## Density and volume per atom of crystals of space group Pm-3m that contain iodine

Calculations with PBE in VASP 6.6.1 give the density and volume per atom for the 13 crystals of space group Pm-3m that contain iodine in the table below. The mean atomic mass is not a result of the calculations. It follows directly from the formula of each crystal.

| crystal | density (g/cm³) | mean atomic mass (u) | volume per atom (Å³) |
|---|---|---|---|
| Cs4I | 2.274 | 132 | 96.2 |
| K3SbI | 2.248 | 73 | 54.1 |
| CdI4 | 4.266 | 124 | 48.3 |
| Na4I | 1.627 | 44 | 44.7 |
| K4I3Br | 2.882 | 77 | 44.4 |
| TeI6 | 4.981 | 127 | 42.3 |
| Tm2I3 | 5.742 | 144 | 41.6 |
| I | 5.086 | 127 | 41.4 |
| Ca3HfI | 3.612 | 85 | 39.1 |
| HfPb3I3 | 7.266 | 169 | 38.5 |
| Ag2I3 | 5.321 | 119 | 37.2 |
| Mg4I3 | 3.080 | 68 | 36.8 |
| Y4I | 4.417 | 97 | 36.3 |

Of all the crystals in the table, HfPb3I3 has the highest density, 7.266 g/cm³, and Na4I the lowest, 1.627 g/cm³. There is a tendency for the mean atomic mass and the density to rise together: crystals with a higher mean atomic mass usually have a higher density. Cs4I and Y4I go against this. Although Cs4I has the higher mean atomic mass of the two (132 u and 97 u), its density of 2.274 g/cm³ is lower than the 4.417 g/cm³ of Y4I. Cs4I is less dense than Y4I because its atoms take up more room, 96.2 Å³ per atom against 36.3 Å³. This more than makes up for their greater mass.